# Calculated density of states near the Fermi level and change in volume per atom of point defects in crystals that contain silicon

The table below lists the density of states near the Fermi level and change in volume per atom of 10 point defects in crystals that contain silicon, all calculated with r2SCAN+SOC in the unnamed code.

```
crystal	crystal structure	defect	DOS within 0.4 eV of the Fermi level (states/eV per atom)	change in volume (%)
Nb3Si	Pm-3n	Sb-doped, cell of 32 atoms	0.987	1.488
AlCo2Si2	P-3m1	Pt-doped, cell of 30 atoms	0.273	2.269
Cr3Si	Pm-3n	Sb-doped, cell of 32 atoms	0.702	2.987
CoSi2	fluorite	Ge-doped, cell of 24 atoms	0.331	0.932
Ti6SiGe2	P-62m	Sb-doped, cell of 54 atoms	0.633	1.170
V3Si	Pm-3n	Ga-doped, cell of 32 atoms	1.185	0.642
HfSi	Pnma	25% Nb	0.339	-2.444
FeSi	CsCl type	Sb-doped, cell of 32 atoms	0.652	3.206
Y5Si3	P6_3/mcm	Zr-doped, cell of 32 atoms	0.603	-1.352
Sc2AlSi2	P4/mbm	Tl-doped, cell of 30 atoms	0.358	1.495
```

In this table, the density of states near the Fermi level and the change in volume per atom show no clear relation to each other. The change in volume per atom is largest for Sb-doped FeSi (3.206 %) and smallest for HfSi with 25% Nb (-2.444 %).